## Crystals of space group I-4m2 that contain selenium compared by mean nearest-neighbour distance, density of states near the Fermi level and band gap

Listed below are 11 crystals of space group I-4m2 that contain selenium, each with its mean nearest-neighbour distance, density of states near the Fermi level and band gap, all calculated with PBEsol as implemented in GPAW.

| crystal | mean nearest-neighbour distance (Å) | DOS within 0.2 eV of the Fermi level (states/eV per atom) | band gap (eV) |
|---|---|---|---|
| ScBSe3 | 2.2964 | 0.3 | 0.00 |
| GaInGeSe4 | 2.6018 | 0.3 | 0.00 |
| TiSeSN2 | 2.0691 | 0.6 | 0.00 |
| In2AuBiSe2 | 2.6667 | 0.2 | 0.00 |
| Ga2GeTe2Se2 | 2.6916 | 0.4 | 0.00 |
| HfSeSN2 | 2.1026 | 0.5 | 0.00 |
| MgCu2SeS2 | 2.2869 | 0.6 | 0.00 |
| GaGeBiSe4 | 2.7023 | 0.3 | 0.00 |
| InGeBiSe4 | 2.7847 | 0.2 | 0.00 |
| ZrSeSN2 | 2.1017 | 0.5 | 0.00 |
| LiIn2BiSe2 | 2.6302 | 0.1 | 0.00 |

The mean nearest-neighbour distance and the density of states near the Fermi level move in opposite directions in most cases, though not in every pair of crystals. GaGeBiSe4 departs from this tendency. Its mean nearest-neighbour distance is larger than that of LiIn2BiSe2 (2.7023 Å against 2.6302 Å), yet its density of states near the Fermi level is higher (0.3 states/eV per atom against 0.1 states/eV per atom).